Mean nearest-neighbour distance and band gap were calculated for 11 crystals of space group I-42d with optB88-vdW in CP2K and are collected below. The mean atomic mass needs no calculation and is given from the formula.

```
crystal  mean atomic mass (u)  mean nearest-neighbour distance (Å)  band gap (eV)
GaAlP2                  39.66                                 2.38            1.8
LiAlTe2                 72.28                                 2.68            2.5
AgPN2                   41.71                                 1.85            1.9
LiAlS2                  24.51                                 2.31            3.6
LiAlSe2                 47.97                                 2.45            3.0
SiO2                    20.03                                 1.63            6.6
GaCuSe2                 72.80                                 2.45            0.0
LiAlO2                  16.48                                 1.83            5.2
ZnSnAs2                 83.48                                 2.55            0.0
GeSnN2                  54.84                                 2.08            0.2
InCuTe2                108.39                                 2.69            0.0
```

Crystals with a higher mean atomic mass mostly have a larger mean nearest-neighbour distance as well. Exception: AgPN2 has the higher mean atomic mass (41.71 u vs 24.51 u for LiAlS2), but its mean nearest-neighbour distance is smaller (1.85 Å vs 2.31 Å). One more deviation concerns GeSnN2 and GaAlP2. Of the two, GeSnN2 has the higher mean atomic mass, 54.84 u to 39.66 u. Its mean nearest-neighbour distance (2.08 Å) is nevertheless smaller than that of GaAlP2 (2.38 Å). Of all entries, InCuTe2 has the largest mean nearest-neighbour distance and SiO2 the smallest (2.69 Å and 1.63 Å).